Data on films with (110) faces that contain oxygen: band gap, mean nearest-neighbour distance and electron affinity

For 10 films with (110) faces that contain oxygen, the band gap, mean nearest-neighbour distance and electron affinity given here were obtained from PBE calculations carried out with VASP.

| crystal | crystal structure | film | band gap (eV) | mean nearest-neighbour distance (Å) | electron affinity (eV) |
|---|---|---|---|---|---|
| MgCdO2(110) | P4/mmm | 11.5 Å | 0.4 | 2.21 | 3.861 |
| Mg2SO(110) | P4/mmm | 14.6 Å | 3.1 | 2.21 | 2.673 |
| CdO(110) | zinc blende | 5.5 Å | 0.8 | 2.14 | 4.753 |
| SnO2(110) | – | 7 Å, Sn at the surface | 1.5 | 2.03 | 5.289 |
| YNbO4(110) | C2/c | 14.4 Å | 3.6 | 1.95 | 1.935 |
| TaBiO4(110) | I4_1/amd | 10.6 Å | 3.0 | 1.94 | 4.334 |
| GdVO4(110) | I4_1/amd | 7.7 Å | 2.6 | 1.83 | 4.719 |
| ScAsO4(110) | I4_1/amd | 4.8 Å | 3.2 | 1.79 | 4.693 |
| Y2Si2SO6(110) | – | 11 Å, S at the surface | 4.2 | 1.78 | 2.409 |
| ScPO4(110) | I4_1/amd | 4.7 Å | 4.0 | 1.65 | 3.803 |

At one end of the range stands Y2Si2SO6(110), whose band gap of 4.2 eV is the largest in the table, and at the other end MgCdO2(110), with 0.4 eV. In general, a larger band gap goes along with a smaller mean nearest-neighbour distance in this set. The tendency does not hold for every pair. Mg2SO(110) has the larger band gap (3.1 eV against 1.5 eV for SnO2(110)), yet its mean nearest-neighbour distance of 2.21 Å is larger than that of SnO2(110), at 2.03 Å.